Computed Fermi velocity and lattice parameter a for crystals with the Heusler structure that contain silver

We calculated the Fermi velocity and lattice parameter a of 15 crystals with the Heusler structure that contain silver with r2SCAN in VASP, and the results are listed below.

| crystal | mean Fermi velocity (×10⁵ m/s) | a (Å) |
|---|---|---|
| NbCo2Ag | 3.3 | 5.99 |
| LaMgAg2 | 4.2 | 7.23 |
| Al2CoAg | 5.3 | 6.01 |
| InNi2Ag | 5.5 | 6.12 |
| LaInAg2 | 6.7 | 7.20 |
| Li2AgBi | 6.8 | 6.69 |
| NiAg2Sn | 6.8 | 6.45 |
| Li2AgAu | 10.2 | 6.22 |
| Cu2AgGe | 10.5 | 6.10 |
| BeAgPt2 | 10.8 | 6.11 |
| LiAg2Pb | 10.9 | 6.79 |
| Li2AgSn | 11.0 | 6.49 |
| LiMg2Ag | 11.0 | 6.62 |
| AlCu2Ag | 13.1 | 6.03 |
| MgCdAg2 | 14.3 | 6.64 |

In this table, the Fermi velocity and the lattice parameter a show no clear relation to each other. Taking the 3 crystals that contain magnesium on their own, their lattice parameter a averages 6.83 Å. For the remaining crystals the mean is 6.35 Å.